### Table of maximum shift of a host atom and outward shift of the neighbours: point defects in crystals that contain sulfur

For 18 point defects in crystals that contain sulfur I calculated the maximum shift of a host atom and outward shift of the neighbours with MACE-MPA-0+D3(BJ), using MACE. The results are in the table.

| crystal | crystal structure | defect | max. shift of a host atom (Å) | mean outward shift of neighbours (Å) |
|---|---|---|---|---|
| MgZn2Cd3S6 | P3m1 | Mg-on-S antisite (site 4 of 6), cell of 36 atoms | 1.55 | 0.99 |
| W2Se3S | P-3m1 | Se vacancy (site 3 of 3), cell of 35 atoms | 0.11 | 0.10 |
| Mo4Te3Se4S | P3m1 | Se-on-Te antisite (site 1 of 3), cell of 48 atoms | 0.07 | 0.04 |
| In4Se3S | P3m1 | Se vacancy (site 1 of 3), cell of 31 atoms | 0.34 | −0.33 |
| GaInS2 | P6_3mc | In-on-Ga antisite, cell of 32 atoms | 0.14 | 0.13 |
| Sb2SeSI2 | Pmn2_1 | Sb vacancy (5-fold site), cell of 23 atoms | 2.16 | −0.53 |
| ZrHfSe3S | P3m1 | Se-on-S antisite, cell of 24 atoms | 0.02 | 0.01 |
| MoSeS | P3m1 | Se vacancy (site 3 of 4), cell of 35 atoms | 0.05 | 0.00 |
| NbGaSe2S2 | Pm | S vacancy (2-fold site), cell of 23 atoms | 0.90 | 0.56 |
| Mg2Cd2Te3S | Pmm2 | Cd vacancy (next to 4 Te), cell of 31 atoms | 0.28 | −0.25 |
| Sb4Se3S3 | Pm | Se vacancy (site 6 of 6), cell of 39 atoms | 0.26 | −0.09 |
| SnS2 | P6_3mc | Sn-on-S antisite (site 1 of 2), cell of 24 atoms | 0.66 | 0.03 |
| TiS2 | – | S vacancy, sheet, cell of 47 atoms | 0.35 | 0.35 |
| WSeS | P-6m2 | W vacancy (next to 6 Se), cell of 23 atoms | 0.14 | −0.11 |
| SnSb2Te2S2 | – | S-on-Te antisite (next to 3 Sb), sheet, cell of 28 atoms | 0.11 | −0.03 |
| Zn2SeS | R3m | S vacancy, cell of 27 atoms | 0.69 | −0.28 |
| Ga4In4Se5S3 | Pm | Se-on-S antisite (next to 1 Ga and 2 In), cell of 32 atoms | 0.04 | 0.03 |
| Ga4Se3S | P3m1 | Se vacancy (site 2 of 3), +2% biaxial strain in the (0001) plane, cell of 31 atoms | 0.20 | −0.20 |

The maximum shift of a host atom ranges from 0.02 Å for the Se-on-S antisite in ZrHfSe3S to 2.16 Å for the Sb vacancy in Sb2SeSI2. I see no clear relation between outward shift of the neighbours and maximum shift of a host atom in this table.